### Overview of substitution energy, density of states near the Fermi level and change in volume per atom for point defects in crystals that contain silicon

For 8 point defects in crystals that contain silicon, the table lists substitution energy, density of states near the Fermi level and change in volume per atom. These are calculated values, obtained with HSE06 in the unnamed plane-wave code.

| crystal | crystal structure | defect | substitution energy (eV) | DOS within 0.4 eV of the Fermi level (states/eV per atom) | change in volume (%) |
|---|---|---|---|---|---|
| TaSi4C5 | P3m1 | Ga-doped, cell of 40 atoms | -0.34 | 0.04 | -0.9 |
| WSi2 | I4/mmm | Ge-doped, cell of 27 atoms | 5.90 | 0.18 | 2.1 |
| CoSi2 | fluorite | Na-doped, cell of 24 atoms | 3.68 | 0.30 | 2.9 |
| NiSi2 | fluorite | As-doped, cell of 24 atoms | 4.56 | 0.28 | 5.2 |
| Ni3Si | Cu3Au type | Sb-doped, cell of 32 atoms | 1.14 | 0.30 | 2.5 |
| WMoSi2Ge2 | Amm2 | Zr-doped, cell of 36 atoms | 0.06 | 0.18 | 1.6 |
| Ta5Si3 | I4/mcm | In-doped, cell of 32 atoms | 2.01 | 0.27 | 1.7 |
| Sc5Si3 | P6_3/mcm | Hf-doped, cell of 48 atoms | 0.29 | 0.44 | -0.2 |

The substitution energy is highest for Ge-doped WSi2, at 5.90 eV, and lowest for Ga-doped TaSi4C5, at -0.34 eV. The table suggests that the change in volume per atom tends to be larger in crystals whose substitution energy is higher, at least as a rule. Ge-doped WSi2 has a higher substitution energy than Na-doped CoSi2 (5.90 eV against 3.68 eV), but its change in volume per atom, 2.1 %, is smaller than that of Na-doped CoSi2, 2.9 %. All defects here are neutral, with energies given for exchange of atoms with the pure elements.